The table below gives the band gap, mean nearest-neighbour distance and effective hole mass of 12 crystals that contain oxygen, calculated with PBEsol in SIESTA 5.4.2. The mean atomic mass is simply derived from the formula and is not a calculated result.

```
crystal	structure	mean atomic mass (u)	band gap (eV)	mean nearest-neighbour distance (Å)	hole mass (mₑ)
HfTi3O8	I-42m	38	2.463	1.8995	1.3
Li2AlGaO4	C222_1	22	3.769	1.8297	2.7
ScNbO4	P-4m2	34	1.765	2.0110	1.2
Hf3SnO8	P4/mmm	65	1.544	2.1883	0.9
La2ScAlO6	C2/m	45	3.913	2.0246	1.4
Ca3Zr2O7	I4/mmm	35	2.963	2.1399	1.3
Ba3Sc2O6	I4/mmm	54	2.001	2.2024	1.3
Sr2TaBiO6	I4/m	66	2.654	2.1403	0.5
YNbO4	P-4m2	41	1.551	2.0961	1.3
PbSO3	P2_1/m	57	3.220	1.7780	3.1
TiSnO3	cubic perovskite	43	1.003	2.1153	0.3
Si3SnO8	P2/m	28	2.597	1.8163	1.4
```

There is a general tendency for the mean nearest-neighbour distance to be smaller where the effective hole mass is larger. For Ba3Sc2O6 and TiSnO3 the tendency is reversed. The effective hole mass is 1.3 mₑ for Ba3Sc2O6 and 0.3 mₑ for TiSnO3, while the mean nearest-neighbour distance is 2.2024 Å and 2.1153 Å, so that the mean nearest-neighbour distance of Ba3Sc2O6 is larger despite its larger effective hole mass. The tendency does not hold for Ca3Zr2O7 and ScNbO4 either. Of these two, Ca3Zr2O7 has the larger effective hole mass (1.3 mₑ versus 1.2 mₑ), and yet its mean nearest-neighbour distance of 2.1399 Å is larger than that of ScNbO4, which is 2.0110 Å.